Calculated Debye temperature, formation energy, mean nearest-neighbour distance and shear modulus for crystals of space group Pm

The following table covers 16 crystals of space group Pm. It shows their calculated Debye temperature, formation energy, mean nearest-neighbour distance and shear modulus, obtained with PET-OMAD-S+D3(BJ) in UPET.

```
crystal        elastic Debye temperature (K)  formation energy (eV/atom)  mean nearest-neighbour distance (Å)  shear modulus (GPa)
ZrHf3Pb4S12                              232                      -1.294                                 2.55                   27
Y2Sc4GaInN8                              651                      -1.595                                 2.23                  116
Cs4Pb4BrCl11                             146                      -1.633                                 2.92                    9
Ga4In4As7P                               267                      -0.188                                 2.46                   30
Si7PbC8                                  802                       0.015                                 1.89                  138
Al5Ga2In3As10                            296                      -0.257                                 2.45                   31
MgZn2CdS4                                291                      -0.954                                 2.34                   23
Mg3Cd5S8                                 232                      -0.977                                 2.45                   15
Al3GaSb2As2                              300                      -0.178                                 2.48                   32
Si5PbN8                                  625                      -0.823                                 1.76                   87
MgZn2CdSe4                               226                      -0.693                                 2.45                   19
MgZn2CdTe4                               192                      -0.393                                 2.64                   17
Mg3ZnCd4S8                               246                      -0.994                                 2.41                   17
Si7GeC8                                 1038                      -0.224                                 1.88                  174
Si2Ge3SnN8                               544                      -0.505                                 1.79                   70
SiGePbN4                                 417                      -0.028                                 1.87                   58
```

Compare the columns for Debye temperature and shear modulus. Where the Debye temperature is higher, the shear modulus is mostly higher too. Not every pair fits. Compare Mg3Cd5S8 (Debye temperature 232 K, shear modulus 15 GPa) with MgZn2CdSe4 (Debye temperature 226 K, shear modulus 19 GPa). The Debye temperature is higher for Mg3Cd5S8, and yet the shear modulus is lower. Of all the crystals here, Si7GeC8 has the highest Debye temperature, with 1038 K. The lowest Debye temperature is found for Cs4Pb4BrCl11, with 146 K. Not every crystal in this list is known to be makeable. Calculations like these do not settle that question, and some of the crystals exist only on paper.